I used UPET with PET-OMAD-S to calculate the surface energy and mean nearest-neighbour distance for 11 films with (11-20) faces that contain zirconium. The table gives the values I obtained.

```
crystal	crystal structure	film	surface energy (J/m²)	mean nearest-neighbour distance (Å)
ZrTaC2(11-20)	R-3m	4.8 Å	3.7	2.175
ZrNb3C4(11-20)	R-3m	4.8 Å	3.5	2.165
ZrHf3CN3(11-20)	R3m	4.9 Å	3.2	2.186
Zr2Ti2C3N(11-20)	R-3m	6.3 Å	3.1	2.045
ZrHfN2(11-20)	P-6m2	4.8 Å	2.5	2.086
YZrN2(11-20)	R-3m	13.2 Å	2.5	2.230
ZrTiC(11-20)	R3m	4.8 Å	2.5	2.081
Zr(11-20)	hcp	4.8 Å	1.7	2.960
ZrHfRu2Sb2(11-20)	R3m	4.4 Å	1.5	2.502
BaLu2Zr(11-20)	P-6m2	3.5 Å	0.9	3.228
ZrCu2WO6(11-20)	R-3	10.4 Å	0.9	1.875
```

For the 5 crystals that contain carbon, I got a mean surface energy of 3.2 J/m², compared with 1.7 J/m² for all other crystals in the table. The surface energy and the mean nearest-neighbour distance do not seem to be related in any clear way here.